Table: lattice parameter a, band gap and density of crystals of space group Imm2 that contain nitrogen

Values of lattice parameter a, band gap and density were calculated for 10 crystals of space group Imm2 that contain nitrogen using PBE+D3 in CP2K 2026.2 and are tabulated here.

```
crystal,a (Å),band gap (eV),density (g/cm³)
AlB3N4,2.6431,3.06,2.3
Ge2N2O,3.0911,2.59,4.5
In2B3N5,2.8796,1.20,6.1
B3PN2,2.7841,0.82,3.3
Ga2InN3,3.3118,0.58,6.3
Ga2BiN3,3.3337,0.00,7.5
In3As2N,4.0766,0.00,5.9
Al3As2N,3.7058,0.00,3.8
Ga3As2N,3.7704,0.00,5.5
Al2Ga3Sb3N2,3.8559,0.00,5.3
```

The lattice parameter a ranges from 2.6431 Å for AlB3N4 to 4.0766 Å for In3As2N. The lattice parameter a mostly decreases as the band gap increases, with some exceptions. The tendency does not hold for Ge2N2O and B3PN2. Although Ge2N2O has a larger band gap (2.59 eV against 0.82 eV), its lattice parameter a is larger (3.0911 Å against 2.7841 Å). Of the crystals listed, 3 contain boron. Their mean lattice parameter a is 2.7689 Å, while the others average 3.5922 Å.